## Elastic constant C12, basal-plane phonon-limited resistivity at 300 K and longitudinal speed of sound of crystals of space group P-6m2

Below are 9 crystals of space group P-6m2 with their elastic constant C12, basal-plane phonon-limited resistivity at 300 K and longitudinal speed of sound. I computed every value in the unnamed plane-wave code at the PBEsol level.

```
crystal	C12 (GPa)	basal-plane phonon-limited resistivity at 300 K (μΩ cm)	longitudinal speed of sound (km/s)
Pt3Ru3W2	240.00	24	5.5
Nb2SiC	220.70	40	6.8
Ta3W2N5	196.41	89	6.4
TiNb2N3	194.04	25	8.9
TiTaCo6	187.36	20	6.3
NbRuMoC	162.86	31	6.8
Zn3Pt	94.56	10	4.1
TiAl2Ag	74.87	18	6.1
Ti4AlInC2	70.45	8	7.5
```

I see a tendency for crystals with a higher elastic constant C12 to have a higher basal-plane phonon-limited resistivity at 300 K too, with some exceptions. Against this tendency, the basal-plane phonon-limited resistivity at 300 K of Pt3Ru3W2 (24 μΩ cm) is lower than that of Ta3W2N5 (89 μΩ cm), although Pt3Ru3W2 has a higher elastic constant C12 (240.00 GPa against 196.41 GPa). For Ta3W2N5 I get an elastic constant C12 of 196.41 GPa and for TiNb2N3 one of 194.04 GPa, nearly the same. The basal-plane phonon-limited resistivity at 300 K, however, is 89 μΩ cm for Ta3W2N5 and 25 μΩ cm for TiNb2N3. I find the highest basal-plane phonon-limited resistivity at 300 K for Ta3W2N5 (89 μΩ cm) and the lowest basal-plane phonon-limited resistivity at 300 K for Ti4AlInC2 (8 μΩ cm).